Below are 10 crystals of space group P4/mmm. For each, the minimum optical phonon frequency, elastic constant C13, effective electron mass and elastic constant C44 were calculated with PBE, using VASP.

```json
[
  {"crystal": "Na6IBrO2", "min. optical phonon at Γ (cm⁻¹)": 59.9, "C13 (GPa)": 16.6, "electron mass (mₑ)": 0.286, "C44 (GPa)": 20.9},
  {"crystal": "Ca6SbPCl6", "min. optical phonon at Γ (cm⁻¹)": 54.6, "C13 (GPa)": 12.4, "electron mass (mₑ)": 0.463, "C44 (GPa)": 17.8},
  {"crystal": "NaAgCl2", "min. optical phonon at Γ (cm⁻¹)": 49.7, "C13 (GPa)": 23.3, "electron mass (mₑ)": 0.311, "C44 (GPa)": 9.9},
  {"crystal": "RbKIBr", "min. optical phonon at Γ (cm⁻¹)": 29.3, "C13 (GPa)": 3.8, "electron mass (mₑ)": 0.368, "C44 (GPa)": 3.8},
  {"crystal": "Sr3Zr2SnO9", "min. optical phonon at Γ (cm⁻¹)": -40.5, "C13 (GPa)": 74.8, "electron mass (mₑ)": 0.424, "C44 (GPa)": 75.4},
  {"crystal": "CsAgF2", "min. optical phonon at Γ (cm⁻¹)": -161.5, "C13 (GPa)": 18.1, "electron mass (mₑ)": 0.457, "C44 (GPa)": 8.0},
  {"crystal": "CsNaF2", "min. optical phonon at Γ (cm⁻¹)": -163.5, "C13 (GPa)": 13.7, "electron mass (mₑ)": 0.535, "C44 (GPa)": 9.8},
  {"crystal": "SrZrAl2O6", "min. optical phonon at Γ (cm⁻¹)": -246.9, "C13 (GPa)": 106.4, "electron mass (mₑ)": 0.632, "C44 (GPa)": 142.2},
  {"crystal": "Mg2ZrSnO6", "min. optical phonon at Γ (cm⁻¹)": -297.4, "C13 (GPa)": 79.0, "electron mass (mₑ)": 0.257, "C44 (GPa)": 48.7},
  {"crystal": "YAlN2", "min. optical phonon at Γ (cm⁻¹)": -311.9, "C13 (GPa)": 98.7, "electron mass (mₑ)": 0.066, "C44 (GPa)": 144.0}
]
```

The elastic constant C44 reaches its maximum for YAlN2 and its minimum for RbKIBr. The two values are 144.0 GPa and 3.8 GPa. A trend is visible. Crystals with a higher elastic constant C13 mostly show a higher elastic constant C44. Not every pair follows this. CsAgF2 has an elastic constant C13 of 18.1 GPa, and Ca6SbPCl6 one of 12.4 GPa. The elastic constant C44 of CsAgF2 is lower, however, at 8.0 GPa compared with 17.8 GPa. Of the crystals listed, 3 contain zirconium. Their mean elastic constant C44 is 88.8 GPa. The mean for the remainder is 30.6 GPa. The table reports imaginary phonon frequencies as negative numbers. A structure with an imaginary frequency is not stable in this form.